Calculations with PBEsol in CP2K supply the density of states near the Fermi level and work function of the 6 films that contain tellurium gathered in the following table. Prior to the calculations, r2SCAN was used to relax the crystal structures.

| crystal | crystal structure | film | DOS within 0.2 eV of the Fermi level (states/eV per atom) | work function (eV) |
|---|---|---|---|---|
| AuPd2Te6(11-20) | P-31m | 14.2 Å | 0.359 | 4.527 |
| BaMo3Te3(0001) | P6_3/m | 11.4 Å | 0.582 | 3.343 |
| Zr5Te4(110) | I4/m | 7.6 Å | 0.487 | 3.801 |
| Ta4InTe4Se4(001) | F-43m | 11.0 Å | 0.375 | 4.689 |
| PdTe(10-10) | NiAs type | 10.8 Å | 0.480 | 4.732 |
| Y5AuTe4(001) | I4/m | 9.1 Å | 0.669 | 3.308 |

- Between Y5AuTe4(001) and PdTe(10-10) lies the full spread in work function, from 3.308 eV to 4.732 eV.
- As a rule, the work function tends to be smaller where the density of states near the Fermi level is higher.
- For PdTe(10-10), the density of states near the Fermi level of 0.480 states/eV per atom exceeds the 0.359 states/eV per atom of AuPd2Te6(11-20), yet its work function is larger, 4.732 eV against 4.527 eV, contrary to the trend.
- Despite almost equal densities of states near the Fermi level, 0.487 states/eV per atom for Zr5Te4(110) and 0.480 states/eV per atom for PdTe(10-10), the two differ clearly in work function: 3.801 eV against 4.732 eV.